Below are calculated values of the volume per atom and band gap for 11 crystals of space group R3m. The method is RPBE, and the program is VASP.

```
crystal	volume per atom (Å³)	band gap (eV)
Ge2SnPb	32.98	0.0
VWCN	10.10	0.0
Ga2SbAs	27.74	0.0
SiGe2Sn	26.66	0.0
GaInSb2	34.46	0.0
VWPC	12.39	0.0
In2SbAs	34.22	0.0
AlInAs2	27.14	0.3
Al2SbP	25.81	0.4
Mg4TeSe3	29.57	1.6
BaPbTeSe	38.28	1.7
```

The band gap does not follow the volume per atom in any clear way in this table. The volume per atom ranges from 10.10 Å³ for VWCN to 38.28 Å³ for BaPbTeSe.